# Crystals that contain boron: estimated Vickers hardness, elastic constant C13 and longitudinal speed of sound

The table lists the estimated Vickers hardness, elastic constant C13 and longitudinal speed of sound of 7 crystals that contain boron. All values were calculated with PBE in GPAW 26.7.0.

| crystal | structure | estimated Vickers hardness (GPa) | C13 (GPa) | longitudinal speed of sound (km/s) |
|---|---|---|---|---|
| AlBSbAs | P3m1 | 8.0 | 27 | 5.7 |
| GaB2SbAs2 | P3m1 | 9.7 | 36 | 5.7 |
| In2BP3 | I-4m2 | 6.0 | 58 | 5.4 |
| BSb | wurtzite | 13.0 | 19 | 5.9 |
| InBAs2 | P-4m2 | 6.4 | 51 | 4.9 |
| AlGaBAs3 | P3m1 | 7.2 | 38 | 5.6 |
| GaBSbAs | R3m | 8.3 | 30 | 5.2 |

The table shows a trend. Where the estimated Vickers hardness is higher, the elastic constant C13 is mostly lower. GaB2SbAs2 is an exception. Its estimated Vickers hardness is higher than that of AlBSbAs (9.7 GPa against 8.0 GPa). Yet its elastic constant C13 is higher: 36 GPa against 27 GPa. The 4 crystals that contain antimony have a mean elastic constant C13 of 28 GPa. The others have a mean of 49 GPa.